### Crystals of three elements: band gap and effective hole mass

Below are 9 crystals of three elements. The band gap and effective hole mass in the table come from RPBE calculations run in VASP. The crystal structures were relaxed with PBEsol beforehand, and these calculations use those geometries. The mean atomic mass is not a calculated result. It follows directly from the chemical formula.

| crystal | band gap (eV) | mean atomic mass (u) | hole mass (mₑ) |
|---|---|---|---|
| CeZr3O8 (Pm-3m) | 2.1 | 45 | 1.603 |
| YAlN2 (P3m1) | 2.1 | 36 | 1.778 |
| Ti2Sb2O7 (Fd-3m) | 2.0 | 41 | 1.526 |
| Al3As2P (Cmc2_1) | 1.9 | 44 | 0.361 |
| HfSi3C4 (P3m1) | 1.0 | 39 | 0.398 |
| Y2Ge2Te5 (P-3m1) | 0.9 | 107 | 0.496 |
| Zn2HgSe3 (Imm2) | 0.5 | 95 | 0.149 |
| Hf4SeS7 (R3m) | 0.5 | 85 | 0.465 |
| Tl3AsSe3 (R3m) | 0.4 | 132 | 0.305 |

There is a tendency for the band gap to be larger where the effective hole mass is larger. Y2Ge2Te5 and Al3As2P go against this: the effective hole mass of Y2Ge2Te5 is larger (0.496 mₑ against 0.361 mₑ), yet its band gap is smaller (0.9 eV against 1.9 eV).